### Calculated mean nearest-neighbour distance and surface energy of films that contain nickel

For 19 films that contain nickel, we collect here the mean nearest-neighbour distance and surface energy as obtained from SevenNet-0 calculations carried out in SevenNet.

\begin{tabular}{lrrrr}
\hline
crystal & crystal structure & film & mean nearest-neighbour distance (Å) & surface energy (J/m²) \\
\hline
CoNiSiGe(010) & P2\_1/m & 4.9 Å & 2.269 & 1.440 \\
NiSi2(110) & fluorite & 5.8 Å & 2.306 & 0.872 \\
Fe3Ni2(100) & C2/m & 5.7 Å & 2.346 & 1.456 \\
NiPdSiGe(100) & Pmn2\_1 & 6.8 Å & 2.354 & 0.897 \\
HfCoNiSi2(100) & I-4m2 & 7.4 Å & 2.364 & 1.914 \\
NiPtSi(100) & I-4m2 & 9.7 Å & 2.368 & 1.399 \\
NiCu2(100) & Immm & 5.0 Å & 2.403 & 1.779 \\
Co3NiCu2(100) & C2/m & 4.1 Å & 2.407 & 1.561 \\
MnFe3NiPt(110) & P4mm & 7.2 Å & 2.414 & 1.620 \\
LaNi2SiGe(110) & I4mm & 6.2 Å & 2.431 & 1.062 \\
GaNi2Bi(100) & Pmn2\_1 & 6.1 Å & 2.449 & 0.936 \\
NiCu5(010) & C2/m & 3.8 Å & 2.458 & 1.626 \\
CoNi(110) & P4/mmm & 5.1 Å & 2.459 & 2.146 \\
AlNi(110) & CsCl type & 14.2 Å & 2.462 & 1.067 \\
CoNiPt(100) & P4/nmm & 5.3 Å & 2.471 & 1.629 \\
MnNi(110) & CsCl type & 10.1 Å & 2.479 & 1.479 \\
InNi2Sb(100) & Pmn2\_1 & 7.6 Å & 2.526 & 0.812 \\
ZrNi(001) & Cmcm & 6.0 Å & 2.574 & 1.663 \\
NiBi2(001) & C2/m & 5.5 Å & 2.663 & 0.258 \\
\hline
\end{tabular}

The highest surface energy in the table belongs to CoNi(110) (2.146 J/m²), and the lowest to NiBi2(001) (0.258 J/m²). There is no evident connection here between the mean nearest-neighbour distance and the surface energy. Although the mean nearest-neighbour distance of CoNi(110) (2.459 Å) is close to that of AlNi(110) (2.462 Å), the surface energy is quite different: 2.146 J/m² for CoNi(110) against 1.067 J/m² for AlNi(110).